## Computed maximum gap near the Fermi level and maximum atomic spin moment for point defects in crystals that contain tellurium

Below are 8 point defects in crystals that contain tellurium with their maximum gap near the Fermi level and maximum atomic spin moment. All values were calculated with PBEsol using GPAW 26.7.0.

```json
[
  {"crystal": "WTe2", "crystal structure": "–", "defect": "W vacancy, sheet, cell of 35 atoms", "max. gap near the Fermi level (eV)": 0.41, "max. spin moment of an atom (μB)": 0.085},
  {"crystal": "MoTeS", "crystal structure": "–", "defect": "14.3% P, sheet", "max. gap near the Fermi level (eV)": 0.74, "max. spin moment of an atom (μB)": 0.131},
  {"crystal": "Al2TeSe", "crystal structure": "–", "defect": "Sb-doped, sheet, cell of 36 atoms", "max. gap near the Fermi level (eV)": 1.20, "max. spin moment of an atom (μB)": 0.178},
  {"crystal": "Mg2TeSe", "crystal structure": "Pmn2_1", "defect": "Sb-doped, cell of 32 atoms", "max. gap near the Fermi level (eV)": 1.11, "max. spin moment of an atom (μB)": 0.221},
  {"crystal": "Mg4TeSe3", "crystal structure": "P-43m", "defect": "Sb-doped, cell of 32 atoms", "max. gap near the Fermi level (eV)": 1.09, "max. spin moment of an atom (μB)": 0.223},
  {"crystal": "Mg4Te3Se", "crystal structure": "P-4m2", "defect": "P-doped, cell of 32 atoms", "max. gap near the Fermi level (eV)": 1.77, "max. spin moment of an atom (μB)": 0.225},
  {"crystal": "SrBi2Te4", "crystal structure": "–", "defect": "Bi vacancy, sheet, cell of 27 atoms", "max. gap near the Fermi level (eV)": 0.96, "max. spin moment of an atom (μB)": 0.292},
  {"crystal": "ZnCd2Te3", "crystal structure": "I-4m2", "defect": "V-doped, cell of 30 atoms", "max. gap near the Fermi level (eV)": 0.40, "max. spin moment of an atom (μB)": 2.336}
]
```

There is no clear connection between the maximum atomic spin moment and the maximum gap near the Fermi level for these crystals. Among these, V-doped ZnCd2Te3 has the largest maximum atomic spin moment (2.336 μB) and the W vacancy in WTe2 has the smallest maximum atomic spin moment (0.085 μB).